# Calculated interlayer binding energy, mean nearest-neighbour distance and layer spacing of sheets that contain sulfur

The table gives calculated values for 10 sheets that contain sulfur. It shows the interlayer binding energy, mean nearest-neighbour distance and layer spacing. We used MACE-MPA-0+D3(BJ) in MACE 0.3.16 for all of them.

```
crystal                          form  binding energy of the two layers (J/m²)  mean nearest-neighbour distance (Å)  layer spacing (Å)
SiSnCS            parallel, Sn over S                                    0.204                                2.000              8.363
SnS2              parallel, S over Sn                                    0.387                                2.579              5.707
ZrS2      parallel, S over a deeper S                                    0.428                                2.562              5.749
WS2             turned 180°, S over W                                    0.595                                2.408              6.114
MoS2           turned 180°, S over Mo                                    0.555                                2.411              6.134
MoTeS          turned 180°, S over Te                                    0.294                                2.523              7.040
InS                parallel, S over S                                    0.193                                2.533              8.829
GaInSeS        turned 180°, Se over S                                    0.194                                2.525              8.637
Ga2SeS      parallel, S over a hollow                                    0.310                                2.410              8.045
BiSbTe2S         parallel, Te over Sb                                    0.388                                2.970             10.065
```

- We see no clear link between the mean nearest-neighbour distance and the layer spacing here.
- WS2 and Ga2SeS have almost the same mean nearest-neighbour distance, 2.408 Å and 2.410 Å. But their layer spacing is clearly different: 6.114 Å for WS2 and 8.045 Å for Ga2SeS.
- The mean nearest-neighbour distance is largest for BiSbTe2S, at 2.970 Å. It is smallest for SiSnCS, at 2.000 Å.